Using VASP 6.6.1, PBE calculations were carried out for 14 crystals of space group R3m that contain arsenic. The table holds their calculated mean nearest-neighbour distance, formation energy and density.

| crystal | mean nearest-neighbour distance (Å) | formation energy (eV/atom) | density (g/cm³) |
|---|---|---|---|
| Al2Ga2AsP3 | 2.3935 | -0.4941 | 3.48 |
| Al4As2PN | 2.2384 | -0.4569 | 3.24 |
| Al2Ga3As4P | 2.4518 | -0.4139 | 4.27 |
| Al2GaIn4As7 | 2.5588 | -0.2977 | 4.87 |
| In5As4P | 2.6482 | -0.2346 | 5.18 |
| In5AsP4 | 2.5883 | -0.2305 | 4.74 |
| Al4InSb4As | 2.6546 | -0.1797 | 4.34 |
| Ga4As2PN | 2.2679 | -0.1773 | 4.93 |
| CoNiSi2As2 | 2.3859 | -0.1611 | 6.03 |
| In5Sb3As2 | 2.7653 | -0.1488 | 5.36 |
| Al8Bi4AsP3 | 2.5021 | -0.1472 | 4.72 |
| Ga2AsN | 2.1172 | -0.0548 | 5.44 |
| GaSbAsP | 2.5177 | -0.0139 | 4.19 |
| AlB4As5 | 2.1170 | 0.0325 | 4.71 |

The largest mean nearest-neighbour distance in the table belonged to In5Sb3As2 (2.7653 Å), the smallest to AlB4As5 (2.1170 Å). Sorting by the mean nearest-neighbour distance did not bring the formation energy into any clear order here. For Al2Ga2AsP3 the mean nearest-neighbour distance was 2.3935 Å and the formation energy -0.4941 eV/atom. For CoNiSi2As2 the mean nearest-neighbour distance was close, at 2.3859 Å, but the formation energy was -0.1611 eV/atom.